Computed distance to the site's neighbours and density of states near the Fermi level for point defects in crystals that contain molybdenum

Below are 13 point defects in crystals that contain molybdenum with their distance to the site's neighbours and density of states near the Fermi level, each calculated with optB88-vdW using CP2K.

\begin{tabular}{lrrrr}
\hline
crystal & crystal structure & defect & mean distance to neighbours (Å) & DOS within 0.4 eV of the Fermi level (states/eV per atom) \\
\hline
NbMoSe4 & P-6m2 & 25\% Sb & 2.8881 & 0.805 \\
ReWMo2S8 & Pmm2 & 12.5\% P & 2.4395 & 0.433 \\
TiMoSe4 & P-6m2 & V-doped, cell of 24 atoms & 2.5309 & 0.453 \\
ReWMo2Se8 & Imm2 & 6.25\% P & 2.4345 & 0.273 \\
NbMoS4 & P-6m2 & Re-doped, +3\% biaxial strain in the (0001) plane, cell of 24 atoms & 2.4316 & 0.463 \\
Mo & bcc & 12.5\% W & 2.7476 & 0.615 \\
TaWMo2Si8 & Pmmm & 6.25\% In & 2.7626 & 0.270 \\
Nb2AlMo2C3 & P6\_3/mmc & 25\% W & 2.0972 & 0.487 \\
Ta2WMoSi8 & Cmm2 & 25\% Nb & 2.6823 & 0.254 \\
W3MoTe4Se4 & Pm & 12.5\% Br & 2.6330 & 0.294 \\
TaMo2C3 & P-6m2 & 16.7\% S & 2.5041 & 0.209 \\
TaMoS4 & P-6m2 & 6.25\% As & 2.6455 & 0.365 \\
NbW2MoS8 & P-6m2 & 3.12\% Sb & 2.9742 & 0.181 \\
\hline
\end{tabular}

Knowing the distance to the site's neighbours of a crystal here says little about its density of states near the Fermi level. Of all entries, NbMoSe4 with 25% Sb has the highest density of states near the Fermi level (0.805 states/eV per atom) and NbW2MoS8 with 3.12% Sb the lowest density of states near the Fermi level (0.181 states/eV per atom). The distance to the site's neighbours hardly differs between Mo with 12.5% W and TaWMo2Si8 with 6.25% In, at 2.7476 Å and 2.7626 Å, while the density of states near the Fermi level differs clearly, at 0.615 states/eV per atom and 0.270 states/eV per atom. A mean density of states near the Fermi level of 0.284 states/eV per atom holds for the 6 crystals that contain tungsten, against 0.485 states/eV per atom for the rest.